# Crystals of the CdI2 type, calculated density of states near the Fermi level and Fermi velocity

Below are density of states near the Fermi level and Fermi velocity of 13 crystals of the CdI2 type. All values were calculated with LDA (VWN) in FLEUR. All structures had been relaxed with PBEsol before these calculations.

| crystal | DOS within 0.2 eV of the Fermi level (states/eV per atom) | mean Fermi velocity (×10⁵ m/s) |
|---|---|---|
| V2C | 0.6 | 2.21 |
| Co2Ir | 1.4 | 3.15 |
| PdTe2 | 0.5 | 6.65 |
| Fe2Ni | 1.4 | 2.44 |
| Hg2F | 0.3 | 9.96 |
| V2B | 0.8 | 3.09 |
| CoNi2 | 1.2 | 3.05 |
| PtTe2 | 0.4 | 5.80 |
| WMo2 | 0.6 | 7.61 |
| NiTe2 | 0.5 | 5.98 |
| Ni2Pd | 1.7 | 2.51 |
| FeNi2 | 1.0 | 3.20 |
| Na2F | 0.2 | 7.97 |

The highest density of states near the Fermi level belongs to Ni2Pd (1.7 states/eV per atom), the lowest density of states near the Fermi level to Na2F (0.2 states/eV per atom). Fermi velocity tends to be lower where density of states near the Fermi level is higher. Compare Co2Ir and V2C. Co2Ir has a higher density of states near the Fermi level (1.4 states/eV per atom vs 0.6 states/eV per atom), but its Fermi velocity is higher: 3.15 ×10⁵ m/s vs 2.21 ×10⁵ m/s. For the 5 crystals that contain nickel, mean density of states near the Fermi level is 1.2 states/eV per atom. For all others it is 0.6 states/eV per atom.